Computed ionisation energy and band gap for a set of sheets that contain tin

Values of ionisation energy and band gap are given for 13 sheets that contain tin. They were obtained from r2SCAN calculations run in VASP 6.6.1.

\begin{tabular}{lrr}
\hline
crystal & ionisation energy (eV) & band gap (eV) \\
\hline
Pt2SnS6 & 6.44 & 1.7 \\
Pt2SnTe4S2 & 5.55 & 1.3 \\
Sn3BiSb5Te12 & 5.03 & 0.8 \\
Pt2SnSe4S2 & 6.26 & 1.9 \\
PtSnSe4 & 5.78 & 1.1 \\
GeSnPBr & 5.51 & 1.3 \\
GeSnS4 & 6.84 & 1.3 \\
SnO2 & 8.73 & 3.4 \\
GeSnO4 & 8.77 & 3.6 \\
ZrSnSe4 & 6.25 & 0.0 \\
GeSn2S6 & 6.98 & 1.6 \\
HfSn3S8 & 6.96 & 1.2 \\
SnTe2 & 5.39 & 0.0 \\
\hline
\end{tabular}

A larger band gap mostly goes with a higher ionisation energy in these crystals. An exception is Pt2SnSe4S2: its band gap is larger than that of HfSn3S8 (1.9 eV against 1.2 eV), yet its ionisation energy is lower (6.26 eV against 6.96 eV). GeSnPBr and ZrSnSe4 also depart from the tendency. GeSnPBr has the larger band gap (1.3 eV against 0.0 eV), but its ionisation energy, 5.51 eV, is lower than that of ZrSnSe4, 6.25 eV. Mean band gap: 0.7 eV for the 3 crystals that contain tellurium, 1.7 eV for the rest.